Here we look at 12 crystals that contain silicon. For each one, the minimum direct gap and density were computed with rev-vdW-DF2, using CP2K 2026.2, and the results are collected in the table.

\begin{tabular}{lrrr}
\hline
crystal & structure & minimum direct gap (eV) & density (g/cm³) \\
\hline
SiO2 & I4\_1/amd & 6.45 & 3.79 \\
SiO2 & rutile & 5.04 & 4.16 \\
TiSi2O6 & C2 & 4.30 & 2.63 \\
Si3N4 & I-43d & 4.21 & 3.42 \\
SiC3 & P-4m2 & 1.99 & 3.30 \\
TiPdSi & half-Heusler & 1.54 & 6.02 \\
SiGe3C4 & P3m1 & 1.36 & 3.67 \\
SrAlSiH & P3m1 & 1.32 & 3.15 \\
CaAlSiH & P3m1 & 1.25 & 2.32 \\
ZrPdSi & half-Heusler & 1.21 & 6.61 \\
SiPbP2 & R3m & 0.61 & 4.59 \\
Si6GeSn & P-42m & 0.24 & 3.32 \\
\hline
\end{tabular}

It is worth checking whether minimum direct gap and density are related. In this table they show no clear connection. For density, the table runs from 2.32 g/cm³ for CaAlSiH up to 6.61 g/cm³ for ZrPdSi.